The table below lists the minimum direct gaps of 14 crystals that contain titanium, calculated with PBEsol in VASP 6.6.1. All calculations used structures that had previously been relaxed with r2SCAN. Unlike the other columns, the mean atomic mass is derived from the formula alone and not from the calculations. It should be kept in mind that not every crystal considered here is known to be synthesisable. Some exist only as calculated structures.

```
crystal	minimum direct gap (eV)	mean atomic mass (u)
HfTiS4 (Pc)	0.59	59.10
Hf3TiO8 (Cmmm)	1.67	59.28
BaTi3Pb2O9 (Cmmm)	1.78	55.95
Ba2SrTi3O9 (Cmmm)	1.90	43.32
Ba3HfTi2O9 (P4mm)	1.92	55.35
BaSr2Ti3O9 (Cmmm)	1.95	40.01
BaCa2Ti3O9 (Cmmm)	1.98	33.67
ZrHf2TiO8 (R3m)	2.02	52.01
Sr3Ti2O7 (I4/mmm)	2.12	39.22
KLaTi2O6 (Pmm2)	2.16	36.97
CaTiO3 (cubic perovskite)	2.25	27.19
CaTiO3 (I4/mcm)	2.26	27.19
TiO2 (P2_1/c)	2.28	26.62
Ba2TiSnO6 (Pmm2)	2.45	53.72
```

The minimum direct gap ranges from 0.59 eV for HfTiS4 to 2.45 eV for Ba2TiSnO6. Ordering the crystals by mean atomic mass shows that the minimum direct gap mostly runs the other way. Those with a higher mean atomic mass usually have a smaller minimum direct gap. Against this tendency, Ba2TiSnO6 has a higher mean atomic mass than BaCa2Ti3O9 (53.72 u and 33.67 u) but a larger minimum direct gap (2.45 eV and 1.98 eV). A similar mean atomic mass does not imply a similar minimum direct gap. For HfTiS4 and Hf3TiO8, the mean atomic mass is 59.10 u and 59.28 u, respectively, while the minimum direct gap is 0.59 eV and 1.67 eV.